Crystals with the Heusler structure that contain tungsten: density of states near the Fermi level and lattice parameter a

Calculations with GPAW 26.7.0 at the r2SCAN level have now been completed for 6 crystals with the Heusler structure that contain tungsten, and the table gives their density of states near the Fermi level and lattice parameter a.

```
crystal  DOS within 0.2 eV of the Fermi level (states/eV per atom)  a (Å)
TaV2W                                                         1.24   6.24
V2WMo                                                         0.73   6.14
Al2NiW                                                        0.76   6.02
LiRu2W                                                        0.68   6.02
AlNi2W                                                        0.59   5.87
Ta2OsW                                                        0.22   6.40
```

In this table, density of states near the Fermi level and lattice parameter a show no clear relation to each other.